The table that follows gives calculated values of density of states near the Fermi level and work function for 8 films with (101) faces. All calculations were run in VASP with rVV10. Geometries were taken from an earlier relaxation with PBEsol.

| crystal | crystal structure | film | DOS within 0.2 eV of the Fermi level (states/eV per atom) | work function (eV) |
|---|---|---|---|---|
| CoMo(101) | P4/mmm | 17.0 Å | 0.9 | 5.3 |
| CoNiSi4(101) | P4/mmm | 12.3 Å | 0.3 | 5.0 |
| TlNi2Se2(101) | I4/mmm | 7.3 Å | 1.0 | 4.9 |
| MnAl(101) | P4/mmm | 12.8 Å | 0.7 | 4.8 |
| Ca3Co6As4P2(101) | – | 11 Å, P at the surface | 0.6 | 4.7 |
| CaCo2As2(101) | – | 11 Å, As at the surface | 0.7 | 4.7 |
| Ca3Co6Sb2As4(101) | – | 11 Å, Sb at the surface | 0.8 | 4.5 |
| Ca3Co6Ge2As4(101) | – | 11 Å, Ge at the surface | 0.8 | 4.5 |

Splitting the table, one finds a mean work function of 4.6 eV among the 4 crystals that contain calcium and of 5.0 eV among the others. In this set, knowing the density of states near the Fermi level of a crystal says little about its work function.